Defect formation energy, maximum gap near the Fermi level and outward shift of the neighbours of point defects in crystals that contain arsenic

CP2K calculations with LDA gave the defect formation energy, maximum gap near the Fermi level and outward shift of the neighbours of the 15 point defects in crystals that contain arsenic tabulated below.

| crystal | crystal structure | defect | defect formation energy (eV) | max. gap near the Fermi level (eV) | mean outward shift of neighbours (Å) |
|---|---|---|---|---|---|
| Al5InAs6 | P3m1 | In-on-Al antisite (site 4 of 5), cell of 48 atoms | 0.636 | 1.014 | 0.13 |
| Al4AsP3 | I-42m | P-on-As antisite, −0.5% biaxial strain in the (001) plane, cell of 40 atoms | -0.284 | 1.369 | -0.06 |
| Al2SbAs | P-4m2 | Sb-on-As antisite, cell of 32 atoms | 0.527 | 0.856 | 0.14 |
| GaAlAs2 | Cm | As vacancy (site 4 of 4), cell of 35 atoms | 3.668 | 0.445 | -0.24 |
| Ga2InAsP2 | Cm | In vacancy, cell of 35 atoms | 3.883 | 0.757 | -0.27 |
| AsP | – | As-on-P antisite (site 3 of 3), sheet, cell of 36 atoms | -0.277 | 0.408 | 0.06 |
| AlIn4As4P | Cm | Al-on-In antisite (site 2 of 4), cell of 30 atoms | -0.555 | 0.209 | -0.14 |
| As2Te3 | C2/m | Te vacancy (site 1 of 3), cell of 29 atoms | 1.563 | 0.282 | 0.08 |
| AlInAs2 | P-4m2 | As vacancy, +2% biaxial strain in the (001) plane, cell of 31 atoms | 3.281 | 0.799 | -0.13 |
| Al3In3As5P | P3m1 | As-on-In antisite (site 3 of 3), cell of 36 atoms | 1.466 | 0.636 | 0.00 |
| Ga2In2AsP3 | R3m | P-on-As antisite, cell of 32 atoms | -0.219 | 0.238 | -0.06 |
| Al3SbAs2 | Imm2 | As-on-Al antisite (next to 2 As and 2 Sb), cell of 30 atoms | 1.961 | 0.357 | 0.12 |
| Al6GaSb2As5 | R3m | As-on-Sb antisite (next to 4 Al), cell of 42 atoms | -0.809 | 0.245 | -0.14 |
| Ga2AsP | P-4m2 | P-on-As antisite, cell of 32 atoms | -0.198 | 1.054 | -0.06 |
| Al2AsP | P-4m2 | As vacancy, cell of 31 atoms | 3.858 | 0.346 | -0.27 |

In this table, the defect formation energy does not follow the outward shift of the neighbours in any clear way.